## Properties of crystals of four elements: mean nearest-neighbour distance and density

Using UPET, the mean nearest-neighbour distance and density of 15 crystals of four elements were calculated with PET-MAD-S 1.6+D3(BJ). The results are tabulated below. The mean atomic mass is not a calculated result. It follows directly from the chemical formula.

| crystal | structure | mean nearest-neighbour distance (Å) | mean atomic mass (u) | density (g/cm³) |
|---|---|---|---|---|
| Bi2Sb2Te5Se | R3m | 3.016 | 137.8 | 7.0 |
| Bi2Sb4Te7Se2 | Cm | 2.957 | 130.4 | 6.7 |
| Ga3CuAs2Te2 | P-4m2 | 2.489 | 84.7 | 5.7 |
| In6SbAsP4 | Cm | 2.571 | 84.1 | 5.2 |
| CsKICl | P4/mmm | 3.445 | 83.6 | 3.1 |
| BaLiTeF | P4/nmm | 2.714 | 72.7 | 5.0 |
| SrCaI2F2 | R-3m | 2.785 | 69.9 | 4.2 |
| GeSnSe2S2 | Cm | 2.510 | 68.9 | 5.0 |
| AlGa3In3P7 | R3m | 2.388 | 57.0 | 4.2 |
| Li2Al2TeSe3 | C2 | 2.453 | 54.0 | 3.7 |
| Al4SbAs2P | Amm2 | 2.440 | 51.3 | 3.6 |
| ZrGaP2F | P-6m2 | 2.264 | 48.4 | 4.3 |
| LuBe2N2Cl | P-6m2 | 1.969 | 42.7 | 6.4 |
| Al4GaAsP4 | R3m | 2.364 | 37.6 | 3.0 |
| Sr2ScVO6 | I4/m | 2.040 | 36.7 | 5.1 |

Where the mean nearest-neighbour distance is larger, the mean atomic mass is usually higher too. Not all crystals follow this pattern. For SrCaI2F2, the mean nearest-neighbour distance is 2.785 Å and thus larger than the 2.489 Å of Ga3CuAs2Te2, while the mean atomic mass of SrCaI2F2 (69.9 u) is lower than that of Ga3CuAs2Te2 (84.7 u). CsKICl shows the largest mean nearest-neighbour distance of the table and LuBe2N2Cl the smallest.